**Values of formation energies calculated for crystals that contain selenium**

Below are the formation energies of 11 crystals that contain selenium, obtained from PBE+D3(BJ) calculations in GPAW 26.7.0. The column of mean atomic mass is fixed by the composition and does not depend on the calculations.

```
crystal	formation energy (eV/atom)	mean atomic mass (u)
HfSeS (P2/m)	-1.516	96.51
TaNb3Se4S4 (P3m1)	-1.009	75.32
W2SeS3 (P-3m1)	-0.856	90.47
AlGa2In3Se3S3 (Cm)	-0.593	70.33
Mo2TeSe3 (P-6m2)	-0.566	92.74
TiW2MoTe3Se4S (Pm)	-0.539	103.52
Pt4SnSe10 (C2/m)	-0.374	112.58
As4Se3SI4 (Pm)	-0.333	89.69
TaWTe3Se (Pm)	-0.295	137.76
Bi8Te5Se (P2/m)	-0.183	170.63
BiSb2AsTe5Se (Cm)	-0.109	124.44
```

At the top of the formation energy scale stands BiSb2AsTe5Se with -0.109 eV/atom, at the bottom HfSeS with -1.516 eV/atom. Crystals with a higher mean atomic mass tend to have a higher formation energy as well.

One departure from this trend concerns HfSeS and AlGa2In3Se3S3. Although the mean atomic mass of HfSeS is higher (96.51 u versus 70.33 u), its formation energy is lower (-1.516 eV/atom versus -0.593 eV/atom). Another counterexample concerns Mo2TeSe3 and As4Se3SI4. Although Mo2TeSe3 has the higher mean atomic mass of the two (92.74 u versus 89.69 u), its formation energy is lower (-0.566 eV/atom versus -0.333 eV/atom). Averaged over the 6 crystals that contain sulfur, the formation energy is -0.808 eV/atom, against -0.305 eV/atom for the rest.